I used UPET 0.3.1 with PET-OMat-S to calculate the formation energy, volume per atom, Young's modulus and transverse speed of sound of 7 crystals that contain rubidium, and the table lists the results.

| crystal | formation energy (eV/atom) | volume per atom (Å³) | Young's modulus (GPa) | transverse speed of sound (km/s) |
|---|---|---|---|---|
| RbKSr6 (P-6m2) | 0.111 | 59.59 | 10.9 | 1.38 |
| Rb3GaP2 (C2/c) | -0.369 | 42.35 | 11.1 | 1.28 |
| RbBiP2Se6 (P2_1) | -0.410 | 30.68 | 13.8 | 1.08 |
| Rb2Pt3Se2S2 (Cmmm) | -0.691 | 27.86 | 14.6 | 0.90 |
| Rb4MoS4 (P-43m) | -0.880 | 34.43 | 18.3 | 1.55 |
| Rb2Li2SeS (P2_1/m) | -1.192 | 25.70 | 35.7 | 2.14 |
| RbBiSe2 (R-3m) | -0.775 | 33.04 | 45.9 | 1.79 |

- The volume per atom is largest for RbKSr6 and smallest for Rb2Li2SeS, with values of 59.59 Å³ and 25.70 Å³.
- Where one crystal has a higher formation energy than another, its volume per atom is in most cases larger too.
- RbBiP2Se6 does not fit this tendency: its formation energy is higher than that of Rb4MoS4 (-0.410 eV/atom against -0.880 eV/atom), yet its volume per atom is smaller (30.68 Å³ against 34.43 Å³).
- Crystals that contain selenium, of which there are 4, average 29.32 Å³ in volume per atom, while the others average 45.46 Å³.